### Calculated density, formation energy and maximum atomic spin moment for crystals that contain vanadium

The table lists the density, formation energy and maximum atomic spin moment of 9 crystals that contain vanadium, all calculated with PBE in VASP.

```json
[
  {"crystal": "HfVSi8C10", "structure": "Cm", "density (g/cm³)": 4.27, "formation energy (eV/atom)": -0.114, "max. spin moment of an atom (μB)": 0.8},
  {"crystal": "VSi4C5", "structure": "R3m", "density (g/cm³)": 3.46, "formation energy (eV/atom)": -0.134, "max. spin moment of an atom (μB)": 0.5},
  {"crystal": "TaVTe4Se4", "structure": "P2", "density (g/cm³)": 6.73, "formation energy (eV/atom)": -0.333, "max. spin moment of an atom (μB)": 0.5},
  {"crystal": "VCoPt2Si4", "structure": "Pm", "density (g/cm³)": 8.94, "formation energy (eV/atom)": -0.508, "max. spin moment of an atom (μB)": 0.9},
  {"crystal": "VS2", "structure": "I-42d", "density (g/cm³)": 2.52, "formation energy (eV/atom)": -0.617, "max. spin moment of an atom (μB)": 1.1},
  {"crystal": "V2SeI2O", "structure": "P4mm", "density (g/cm³)": 5.05, "formation energy (eV/atom)": -0.926, "max. spin moment of an atom (μB)": 1.5},
  {"crystal": "Zr3VN4", "structure": "Cmmm", "density (g/cm³)": 6.89, "formation energy (eV/atom)": -1.519, "max. spin moment of an atom (μB)": 1.5},
  {"crystal": "TaVO4", "structure": "I4_1md", "density (g/cm³)": 7.29, "formation energy (eV/atom)": -2.625, "max. spin moment of an atom (μB)": 1.8},
  {"crystal": "Li3VF6", "structure": "R-3", "density (g/cm³)": 2.84, "formation energy (eV/atom)": -2.923, "max. spin moment of an atom (μB)": 1.9}
]
```

The formation energy and the maximum atomic spin moment tend to move in opposite directions. Where the formation energy is higher, the maximum atomic spin moment is mostly smaller. HfVSi8C10 and TaVTe4Se4 go against this tendency. HfVSi8C10 has the higher formation energy (-0.114 eV/atom against -0.333 eV/atom), yet its maximum atomic spin moment, 0.8 μB, is larger than that of TaVTe4Se4, 0.5 μB.